## Electron affinity, ionisation energy, surface energy and band gap of films with (010) faces

Each of the 9 films with (010) faces in the table was calculated with PBE in the unnamed code, and the columns give the electron affinity, ionisation energy, surface energy and band gap that came out.

| crystal | crystal structure | film | electron affinity (eV) | ionisation energy (eV) | surface energy (J/m²) | band gap (eV) |
|---|---|---|---|---|---|---|
| Ag2O3(010) | Fdd2 | 6.5 Å | 6.5 | 6.6 | 0.95 | 0.15 |
| Sn3PbO8(010) | Cmmm | 10.4 Å | 6.9 | 7.2 | 0.83 | 0.28 |
| Ga3InN4(010) | Cm | 6.6 Å | 4.5 | 5.6 | 1.37 | 1.17 |
| Al6SbAs3P2(010) | Cm | 18.2 Å | 3.8 | 5.1 | 0.64 | 1.29 |
| SnSiO4(010) | Cmmm | 16.3 Å | 5.8 | 7.1 | 1.08 | 1.37 |
| MgGeP2(010) | Pna2_1 | 8.2 Å | 4.1 | 5.5 | 0.58 | 1.40 |
| Mg2ZnCdO4(010) | Cm | 6.7 Å | 4.0 | 5.7 | 0.96 | 1.76 |
| HfO2(010) | P2_1/c | 5.2 Å | 2.0 | 3.9 | 2.33 | 1.92 |
| ScTaO4(010) | C2/c | 10.8 Å | 2.9 | 6.5 | 0.86 | 3.66 |

Most crystals with a larger electron affinity show a smaller band gap, but this holds as a tendency rather than a rule. Compare MgGeP2(010) with Al6SbAs3P2(010). Although MgGeP2(010) has a larger electron affinity (4.1 eV versus 3.8 eV), its band gap is larger (1.40 eV versus 1.29 eV). Sorted from the largest band gap to the smallest band gap, the list starts with ScTaO4(010) at 3.66 eV and ends with Ag2O3(010) at 0.15 eV.